Crystals that contain antimony: volume per atom and density

Below are volume per atom and density of 9 crystals that contain antimony, all computed with PBE in VASP 6.6.1.

| crystal | volume per atom (Å³) | density (g/cm³) |
|---|---|---|
| SbSe2 (P6mm) | 25.88 | 6.0 |
| In2SbSe3 (P4/mmm) | 47.64 | 3.4 |
| SbP2 (P6/mmm) | 19.35 | 5.3 |
| GaSb (rock salt) | 24.37 | 6.5 |
| SbSe3 (R3m) | 24.88 | 6.0 |
| Li7Sb (Fm-3m) | 18.86 | 1.9 |
| Sb2Se5 (P2/m) | 37.36 | 4.1 |
| Ru2Sb (I4/mmm) | 16.70 | 10.7 |
| SbS4 (P-43m) | 22.57 | 3.7 |

Density and volume per atom are not clearly related in these data. Density is the mean atomic mass divided by the volume per atom. With mass in u and volume in Å³, multiplying by 1.6605 gives g/cm³. The 4 crystals that contain selenium have a mean volume per atom of 33.94 Å³. The others average 20.37 Å³.